Crystals that contain ruthenium, with computed density of states near the Fermi level and mean nearest-neighbour distance

For 9 crystals that contain ruthenium, the density of states near the Fermi level and mean nearest-neighbour distance were calculated with PBE, using GPAW 26.7.0, and the results are collected in the following table.

| crystal | structure | DOS within 0.2 eV of the Fermi level (states/eV per atom) | mean nearest-neighbour distance (Å) |
|---|---|---|---|
| IrRu | CsCl type | 1.776 | 2.6708 |
| TaRu2 | cubic Laves | 1.239 | 2.6912 |
| Ta2Al3Ru3 | Pmmm | 0.482 | 2.6658 |
| LaRu2As2 | I4/mmm | 0.538 | 2.6195 |
| Al2RhRu | Heusler | 0.300 | 2.6022 |
| LiZn2Ru | Heusler | 0.438 | 2.6076 |
| PtRu3 | Cu3Au type | 1.056 | 2.7155 |
| LaRu2Si2 | I4/mmm | 0.451 | 2.5730 |
| AlRu2W | P4/mmm | 0.585 | 2.6262 |

The highest density of states near the Fermi level in the table is found for IrRu, at 1.776 states/eV per atom, and the lowest density of states near the Fermi level for Al2RhRu, at 0.300 states/eV per atom. On the whole, a higher density of states near the Fermi level is accompanied by a larger mean nearest-neighbour distance, though some exceptions occur. The trend does not hold for IrRu and PtRu3: although IrRu has the higher density of states near the Fermi level of the two (1.776 states/eV per atom against 1.056 states/eV per atom), its mean nearest-neighbour distance of 2.6708 Å is smaller than the 2.7155 Å of PtRu3. A mean density of states near the Fermi level of 0.456 states/eV per atom is obtained for the 3 crystals that contain aluminium, and one of 0.916 states/eV per atom for the rest.